# Crystals that contain titanium: minimum optical phonon frequency, volume per atom and elastic constant C44

The minimum optical phonon frequency, volume per atom and elastic constant C44 shown here were obtained from PBEsol calculations in the unnamed plane-wave code for 17 crystals that contain titanium.

| crystal | structure | min. optical phonon at Γ (cm⁻¹) | volume per atom (Å³) | C44 (GPa) |
|---|---|---|---|---|
| TiO2 | P3_221 | 16 | 19.6 | 8.00 |
| Ti6Ta | I4/mmm | 66 | 16.7 | 36.67 |
| TiHgPt2 | Heusler | 74 | 16.3 | 52.70 |
| TiTa4Mo5 | P4/mmm | 39 | 16.1 | 44.73 |
| TiAlCu | half-Heusler | 267 | 15.8 | 65.46 |
| TiNbMo2 | Heusler | 180 | 15.8 | 34.06 |
| TiCuAg2 | P3m1 | 55 | 15.4 | 31.59 |
| Ti2AlRu | P4/mmm | 172 | 14.9 | 76.00 |
| TiRu2Mo | P4/mmm | 133 | 14.3 | 116.71 |
| Ti3Ni2Mo | P4/mmm | 87 | 13.9 | 42.37 |
| Ti2CoNi2Si4 | P3m1 | 106 | 13.6 | 61.14 |
| TiAlCu2 | P4/mmm | 145 | 13.4 | 109.29 |
| TiAlMoC | P-3m1 | 95 | 13.3 | 142.77 |
| Ti3Mo3P4C2 | P-3m1 | 78 | 13.0 | 132.78 |
| TiNb2AlC2 | P6_3/mmc | 74 | 12.8 | 157.30 |
| ZrTiVN3 | I4mm | 165 | 10.0 | 118.93 |
| Ti2AlCuO6 | R3 | 86 | 9.7 | 72.50 |

The highest elastic constant C44 in the table was found for TiNb2AlC2, at 157.30 GPa, while the lowest elastic constant C44 was that of TiO2, at 8.00 GPa. I found that a larger volume per atom usually went together with a lower elastic constant C44.

An exception to this was TiHgPt2: its volume per atom (16.3 Å³) was larger than that of TiCuAg2 (15.4 Å³), but its elastic constant C44 (52.70 GPa) was higher than that of TiCuAg2 (31.59 GPa). The 3 crystals that contain carbon had a mean elastic constant C44 of 144.28 GPa, while the mean for the remaining crystals was 62.15 GPa.